The table below lists the volume per atom and effective electron mass of 13 crystals of space group R3, all calculated with PBEsol in Quantum ESPRESSO 7.5.

| crystal | volume per atom (Å³) | electron mass (mₑ) |
|---|---|---|
| Sc2GaInS6 | 20.35 | 1.06 |
| Cd2BiSbO6 | 13.66 | 0.89 |
| MgZn3Cd2O6 | 13.14 | 0.13 |
| Y3GaO6 | 12.94 | 0.45 |
| ScInO3 | 12.77 | 0.41 |
| ZrTiCd2O6 | 12.44 | 0.45 |
| Al2Ga3Bi3O12 | 12.39 | 1.75 |
| Si3Sn3N8 | 12.18 | 0.23 |
| Ca2VBO6 | 11.37 | 4.59 |
| VCd2BO6 | 11.19 | 1.06 |
| HfZn2GeO6 | 10.65 | 0.31 |
| Mg2GeSnO6 | 10.38 | 0.31 |
| Mg2VBO6 | 9.51 | 2.85 |

Of the crystals in the table, Sc2GaInS6 has the largest volume per atom (20.35 Å³) and Mg2VBO6 the smallest volume per atom (9.51 Å³). There is no clear pattern linking the effective electron mass to the volume per atom in these data.